For 8 crystals that contain niobium, we report the mean nearest-neighbour distance and density as obtained from calculations with PET-OMat-S, run in UPET. The mean atomic mass listed here follows from the formula and is therefore independent of the calculations.

```json
[
  {"crystal": "NbReSi (P-62m)", "mean nearest-neighbour distance (Å)": 2.54, "density (g/cm³)": 11.26, "mean atomic mass (u)": 102.4},
  {"crystal": "NbAlRhW (P4mm)", "mean nearest-neighbour distance (Å)": 2.70, "density (g/cm³)": 10.66, "mean atomic mass (u)": 101.7},
  {"crystal": "Nb2InC (P6_3/mmc)", "mean nearest-neighbour distance (Å)": 2.41, "density (g/cm³)": 8.05, "mean atomic mass (u)": 78.2},
  {"crystal": "TiTa2NbN4 (P3m1)", "mean nearest-neighbour distance (Å)": 2.19, "density (g/cm³)": 11.03, "mean atomic mass (u)": 69.8},
  {"crystal": "NbP (Cmcm)", "mean nearest-neighbour distance (Å)": 2.52, "density (g/cm³)": 6.62, "mean atomic mass (u)": 61.9},
  {"crystal": "LuNbO4 (P-4m2)", "mean nearest-neighbour distance (Å)": 2.08, "density (g/cm³)": 8.04, "mean atomic mass (u)": 55.3},
  {"crystal": "ZrNb5N6 (R32)", "mean nearest-neighbour distance (Å)": 2.22, "density (g/cm³)": 7.97, "mean atomic mass (u)": 53.3},
  {"crystal": "BaSr2Nb3O9 (P4/mmm)", "mean nearest-neighbour distance (Å)": 2.22, "density (g/cm³)": 5.86, "mean atomic mass (u)": 49.0}
]
```

Among the crystals listed, the highest density belongs to NbReSi (11.26 g/cm³) and the lowest density to BaSr2Nb3O9 (5.86 g/cm³). Looking at the mean atomic mass and the density side by side, the two tend to increase together: a higher mean atomic mass mostly comes with a higher density. Set against TiTa2NbN4, NbAlRhW breaks the pattern: with 101.7 u its mean atomic mass is higher than the 69.8 u of TiTa2NbN4, but with 10.66 g/cm³ its density is lower than the 11.03 g/cm³ of TiTa2NbN4. Density is the mean atomic mass divided by the volume per atom, so NbAlRhW can be less dense than TiTa2NbN4 while having heavier atoms, provided those atoms take up enough room. This is the case here, with a volume per atom of 15.8 Å³ for NbAlRhW against 10.5 Å³ for TiTa2NbN4.